# Band gaps of crystals of four elements

Below you'll find band gaps of 9 crystals of four elements, as calculated with r2SCAN in VASP. Before these runs, all structures were relaxed with PBE. The column for mean atomic mass doesn't depend on the calculations at all, only on the formula.

| crystal | mean atomic mass (u) | band gap (eV) |
|---|---|---|
| Ca4SeS3O12 (Pm) | 26.4 | 4.4 |
| Li2TiWO6 (R3) | 34.2 | 3.3 |
| Ti2SnPbO6 (R32) | 51.8 | 1.3 |
| ZrCrAgS4 (P2/m) | 54.2 | 0.7 |
| LiGaIr4O8 (F-43m) | 69.5 | 0.6 |
| SiGe3Pb4C8 (I-4m2) | 73.2 | 0.6 |
| NbV2MoSe8 (Pmmm) | 76.9 | 0.0 |
| Zn3Hg5SeS7 (P3m1) | 93.9 | 0.0 |
| AlIn2Sb2P (C2/m) | 88.5 | 0.0 |

The 4 crystals that contain oxygen have a mean band gap of 2.4 eV, the others one of 0.3 eV. Mostly, the crystals with a larger band gap show a lower mean atomic mass.